Collected here are 7 crystals of space group Cm that contain germanium together with their lattice parameter c, density and mean nearest-neighbour distance, as calculated in the unnamed plane-wave code with r2SCAN+SOC.

```
crystal	c (Å)	density (g/cm³)	mean nearest-neighbour distance (Å)
VMoSiGe3	9.2109	7.6	2.62
VMoGe3As	9.3410	8.2	2.62
Zr4Si7Ge	7.6959	5.2	2.58
SiGe5Sn6	7.4949	5.4	2.56
Zr4Si3Ge5	7.7964	6.4	2.63
Zr4SiGe7	7.8365	6.9	2.67
VAlMoGe3	9.2443	7.3	2.64
```

The lattice parameter c ranges from 7.4949 Å for SiGe5Sn6 up to 9.3410 Å for VMoGe3As. The lattice parameter c and the density largely go together: a larger lattice parameter c usually comes with a higher density. One exception is Zr4Si7Ge, which has a larger lattice parameter c than SiGe5Sn6 (7.6959 Å against 7.4949 Å) but a lower density (5.2 g/cm³ against 5.4 g/cm³).